**Crystals that contain scandium: calculated formation energy, volume per atom and longitudinal speed of sound**

The table gives the formation energy, volume per atom and longitudinal speed of sound calculated for 16 crystals that contain scandium. The calculations were performed with SevenNet at the SevenNet-0 level.

| crystal | structure | formation energy (eV/atom) | volume per atom (Å³) | longitudinal speed of sound (km/s) |
|---|---|---|---|---|
| LuSc7Te | P-6 | −0.29 | 25.0 | 4.21 |
| ScTi6Sn6 | P6/mmm | −0.46 | 20.9 | 4.29 |
| LaScAl4 | F-43m | −0.49 | 20.5 | 5.28 |
| ScInN2 | P3m1 | −0.83 | 15.3 | 6.15 |
| ScAlInN3 | P3m1 | −0.86 | 11.1 | 6.87 |
| ScAlGaInS6 | Cm | −0.95 | 20.6 | 4.90 |
| YScGaN3 | Imm2 | −1.21 | 12.2 | 7.02 |
| GdScTe2 | R-3m | −1.32 | 27.9 | 3.62 |
| ScAlCd4O7 | P6_3/mmc | −1.83 | 14.4 | 5.18 |
| Sc2SnO5 | Cmcm | −2.87 | 13.8 | 7.15 |
| LiSc2NbO6 | Pm | −2.96 | 14.2 | 5.70 |
| MgSc4ZnO8 | F-43m | −3.13 | 12.3 | 7.64 |
| Sr2ScTaO6 | P4/mmm | −3.19 | 13.7 | 6.55 |
| LaScTa2O8 | Cm | −3.20 | 13.9 | 4.76 |
| LuSc2AlO6 | P-6m2 | −3.35 | 12.1 | 6.95 |
| NaScF4 | R-3m | −3.51 | 12.7 | 5.59 |

The highest longitudinal speed of sound in the table is found for MgSc4ZnO8 (7.64 km/s), and the lowest for GdScTe2 (3.62 km/s). A tendency for the volume per atom to be smaller in crystals whose longitudinal speed of sound is higher can be seen in the table. This tendency does not hold for LaScAl4 and LaScTa2O8. Although LaScAl4 has the higher longitudinal speed of sound of the two (5.28 km/s against 4.76 km/s), its volume per atom, 20.5 Å³, is larger than that of LaScTa2O8, 13.9 Å³. When the crystals are grouped, the 3 that contain nitrogen show a mean longitudinal speed of sound of 6.68 km/s, while the remainder show 5.52 km/s.